## Overview of crystals of two elements with calculated volume per atom, elastic constant C13 and elastic constant C12

We calculate the volume per atom, elastic constant C13 and elastic constant C12 of 6 crystals of two elements with AM05, using SIESTA, and collect the values in the table below.

```
crystal  structure  volume per atom (Å³)  C13 (GPa)  C12 (GPa)
NaAu2       P6/mmm                18.842       37.4       85.1
InN       wurtzite                15.808       76.3       94.8
GaN       wurtzite                11.504       88.2      122.5
NbN        WC type                10.676      144.1      214.9
TaN        WC type                10.617      158.8      220.1
NiO           R-3m                 8.725      187.7      171.1
```

The volume per atom ranges from 8.725 Å³ for NiO to 18.842 Å³ for NaAu2. Ranked by volume per atom, the crystals appear in precisely the opposite order to their ranking by elastic constant C13.